Computed volume per atom and formation energy of crystals that contain tin

We computed volume per atom and formation energy with MACE-MPA-0 in MACE for 10 crystals that contain tin, and the table gives the results. Unlike the other columns, the mean atomic mass needs no calculation, since the formula fixes it.

<table>
<tr><th>crystal</th><th>volume per atom (Å³)</th><th>mean atomic mass (u)</th><th>formation energy (eV/atom)</th></tr>
<tr><td>Sn4As (I4/mmm)</td><td>25.8</td><td>110.0</td><td>0.08</td></tr>
<tr><td>Ge3Sn7C2 (P3m1)</td><td>27.7</td><td>89.4</td><td>0.46</td></tr>
<tr><td>CuPd2Sn (P4/mmm)</td><td>16.0</td><td>98.8</td><td>-0.35</td></tr>
<tr><td>HfZn2SnO6 (P2_1/c)</td><td>11.5</td><td>52.4</td><td>-2.19</td></tr>
<tr><td>MnAu2SnS4 (I-42m)</td><td>22.9</td><td>87.0</td><td>-0.22</td></tr>
<tr><td>GeSnS2O2 (Cmmm)</td><td>16.3</td><td>47.9</td><td>-0.79</td></tr>
<tr><td>Sr2HfSnO6 (Fm-3m)</td><td>13.9</td><td>56.8</td><td>-2.95</td></tr>
<tr><td>Sn9Pb (C2)</td><td>29.0</td><td>127.6</td><td>0.04</td></tr>
<tr><td>Ca2SnO4 (Pbam)</td><td>13.5</td><td>37.6</td><td>-2.64</td></tr>
<tr><td>Si3Ge5Sn2 (I-4m2)</td><td>24.3</td><td>68.5</td><td>0.07</td></tr>
</table>

There is a clear tendency in the table for a higher formation energy to come with a larger volume per atom. The tendency does not hold for Sn4As and Sn9Pb. The formation energy is 0.08 eV/atom for Sn4As and 0.04 eV/atom for Sn9Pb, while the volume per atom is 25.8 Å³ and 29.0 Å³ respectively, so the volume per atom of Sn4As is smaller. Averaged over the 4 crystals that contain oxygen, the volume per atom is 13.8 Å³, compared with 24.3 Å³ for the rest.